The table lists the formation energy and density of 6 crystals that contain arsenic. All values were calculated with revPBE+D3 in SIESTA.

| crystal | structure | formation energy (eV/atom) | density (g/cm³) |
|---|---|---|---|
| GaIn3As4 | P-43m | -0.29 | 5.308 |
| Al4Sb2AsP | Cm | -0.35 | 3.728 |
| Ga4AsP3 | P-43m | -0.44 | 4.311 |
| Al2SbAs | Cm | -0.32 | 3.957 |
| GaIn2As3 | I-4m2 | -0.30 | 5.282 |
| Cd2AsI | P3m1 | -0.31 | 5.265 |

The formation energy tends to follow the density. It is mostly higher where the density is higher. Check Ga4AsP3 and Al4Sb2AsP for yourself. Ga4AsP3 has the higher density (4.311 g/cm³, against 3.728 g/cm³ for Al4Sb2AsP), yet its formation energy (-0.44 eV/atom) is lower than that of Al4Sb2AsP (-0.35 eV/atom).